Given below: mean nearest-neighbour distance, maximum zone-centre phonon frequency without LO shift, Fermi velocity and minimum optical phonon frequency of 9 crystals of space group R3m. All values were calculated with PBE, using the unnamed code.

| crystal | mean nearest-neighbour distance (Å) | max. phonon at Γ, no LO shift (cm⁻¹) | mean Fermi velocity (×10⁵ m/s) | min. optical phonon at Γ (cm⁻¹) |
|---|---|---|---|---|
| SiPb3 | 2.80 | 250.24 | 5.5 | 21 |
| LiZrS2 | 2.62 | 335.78 | 5.1 | 153 |
| SiGe2Pb | 2.51 | 342.51 | 6.1 | 44 |
| TaNbSiC | 2.33 | 662.69 | 4.8 | 136 |
| EuGdO2 | 2.30 | 345.82 | 2.0 | 70 |
| TiAlWC | 2.28 | 693.56 | 3.3 | 150 |
| TaVSiC | 2.23 | 684.51 | 3.4 | 137 |
| In2CO | 2.21 | 526.13 | 3.7 | 73 |
| AlGaPN | 2.00 | 611.62 | 4.8 | 53 |

In most cases, the crystal with the larger mean nearest-neighbour distance has the lower maximum zone-centre phonon frequency without LO shift. An exception: the mean nearest-neighbour distance of TiAlWC is larger than that of AlGaPN (2.28 Å against 2.00 Å), but its maximum zone-centre phonon frequency without LO shift is higher (693.56 cm⁻¹ against 611.62 cm⁻¹). The mean nearest-neighbour distance of TaNbSiC, 2.33 Å, is close to that of EuGdO2, 2.30 Å. Their maximum zone-centre phonon frequencies without LO shift, 662.69 cm⁻¹ and 345.82 cm⁻¹, are not. Maximum zone-centre phonon frequency without LO shift: maximum 693.56 cm⁻¹ (TiAlWC), minimum 250.24 cm⁻¹ (SiPb3).